## Crystals with the half-Heusler structure that contain bismuth, band gap, minimum optical phonon frequency, lattice parameter a and formation energy

This table lists the band gap, minimum optical phonon frequency, lattice parameter a and formation energy of 7 crystals with the half-Heusler structure that contain bismuth, which I calculated with LDA in VASP 6.6.1.

| crystal | band gap (eV) | min. optical phonon at Γ (cm⁻¹) | a (Å) | formation energy (eV/atom) |
|---|---|---|---|---|
| LiPbBi | 0.000 | 90.73 | 7.219 | −0.12 |
| LaPtBi | 0.000 | 92.46 | 6.821 | −1.04 |
| YPtBi | 0.000 | 120.69 | 6.603 | −1.09 |
| LuPtBi | 0.000 | 123.80 | 6.531 | −1.01 |
| HfRhBi | 0.510 | 140.53 | 6.300 | −0.67 |
| CaLiBi | 1.438 | 176.77 | 7.054 | −0.77 |
| LiMgBi | 0.648 | 206.83 | 6.668 | −0.48 |

In this table LiMgBi reaches the highest minimum optical phonon frequency, 206.83 cm⁻¹, while LiPbBi has the lowest minimum optical phonon frequency, 90.73 cm⁻¹. As a rule, the minimum optical phonon frequency is higher where the band gap is larger, though not in every case. This does not hold for CaLiBi and LiMgBi: CaLiBi has the larger band gap of the two, 1.438 eV against 0.648 eV, and still the lower minimum optical phonon frequency, 176.77 cm⁻¹ against 206.83 cm⁻¹. Of the crystals in the table, 3 contain platinum. Their mean minimum optical phonon frequency is 112.32 cm⁻¹, while the others average 153.72 cm⁻¹. Band gaps calculated with LDA are usually smaller than measured ones.